The table below lists the band gaps of 8 crystals of space group P4/mmm that contain sulfur, calculated with PBEsol in Elk. The calculations were performed on structures that had been relaxed with r2SCAN beforehand. The mean atomic mass given in the table is not a calculated quantity. It follows directly from the chemical formula.

```
crystal     band gap (eV)  mean atomic mass (u)
CdHgS2              0.000                 94.28
Ba2SO               1.577                 80.68
Zn2In2Se3S          0.000                 78.67
CdSnS2              0.000                 73.81
Cd2SO               0.000                 68.22
Sr2SO               2.132                 55.82
Ca2SO               2.230                 32.05
Mg2SO               3.127                 24.17
```

In the majority of cases, the crystals of larger band gap are those of lower mean atomic mass. One departure from the trend concerns Ba2SO and Cd2SO. With 1.577 eV against 0.000 eV, Ba2SO has the larger band gap, but its mean atomic mass (80.68 u) is higher than that of Cd2SO (68.22 u). The 3 crystals that contain cadmium have a mean band gap of 0.000 eV, compared with 1.813 eV for the remaining ones.